For 13 crystals that contain selenium, the table gives the Young's modulus, elastic constant C13 and minimum optical phonon frequency as calculated with PBE+D3(BJ) in the unnamed code.

```
crystal      structure  Young's modulus (GPa)  C13 (GPa)  min. optical phonon at Γ (cm⁻¹)
Hf2Se3S           P3m1                  64.83        8.7                               24
ZrHf2Se5S         P3m1                  65.01        8.9                               20
Al4Se3S           P3m1                  46.97        9.5                               22
Ga4Se3S           P3m1                  48.13        9.8                               19
In4Se3S           P3m1                  37.01       12.6                               18
Ti3SeS5           P3m1                  81.58       13.2                               37
Mo4Te3Se4S        P3m1                  96.46       14.1                               20
SnSeS            P-3m1                  52.98       15.4                               28
NbTeSe           P-6m2                  41.01       16.5                               22
Ge2Se3S           P3m1                  51.87       17.1                               27
Ti4Te3Se3S2       P3m1                  28.85       18.9                               12
ReW3Se8          P-6m2                  94.21       19.9                               19
Sb2Se3            R-3m                  64.67       24.6                               55
```

For the elastic constant C13, the extremes are Sb2Se3 at 24.6 GPa and Hf2Se3S at 8.7 GPa. The minimum optical phonon frequency and the elastic constant C13 show no clear relation in this table.

The series Al4Se3S 9.5 GPa, Ga4Se3S 9.8 GPa, In4Se3S 12.6 GPa replaces one element by the next in its group, and each step raises the elastic constant C13. A mean elastic constant C13 of 12.8 GPa is found for the 10 crystals that contain sulfur, and one of 20.3 GPa for the others.

Not all of these crystals are necessarily possible to make, and some exist only on paper. Calculations like these cannot settle that question.